This table holds calculated density of states near the Fermi level, maximum atomic spin moment and degree of spin polarisation near the Fermi level for 8 crystals of space group Pmm2. The method was LDA, and the program was GPAW 26.7.0. Geometry relaxation was done separately, using PBE. The mean atomic mass is not a calculated result. It follows from the formula.

| crystal | DOS within 0.2 eV of the Fermi level (states/eV per atom) | max. spin moment of an atom (μB) | degree of spin polarisation (%) | mean atomic mass (u) |
|---|---|---|---|---|
| Co2Ni2PdPt3 | 1.50 | 1.9 | 64.93 | 116 |
| Fe2CoNi3Pd2 | 0.79 | 2.9 | 62.85 | 70 |
| Fe2Ni3Pd2Pt | 0.86 | 3.0 | 60.72 | 87 |
| FeCo7 | 1.04 | 2.3 | 52.40 | 59 |
| AlCo | 0.97 | 1.1 | 42.35 | 43 |
| Co2NiRh | 1.12 | 1.8 | 34.28 | 70 |
| Co7W | 1.10 | 1.6 | 26.28 | 75 |
| Zr2HfVN4 | 0.50 | 0.8 | 20.15 | 58 |

Top of the range in maximum atomic spin moment: Fe2Ni3Pd2Pt, 3.0 μB. Bottom: Zr2HfVN4, 0.8 μB. In most cases, where the maximum atomic spin moment is larger, the degree of spin polarisation near the Fermi level is higher.

Fe2Ni3Pd2Pt goes against this. Its maximum atomic spin moment is larger than that of Co2Ni2PdPt3 (3.0 μB against 1.9 μB). Yet its degree of spin polarisation near the Fermi level is lower (60.72 % against 64.93 %). The 3 crystals that contain iron have a mean maximum atomic spin moment of 2.7 μB. The rest average 1.4 μB.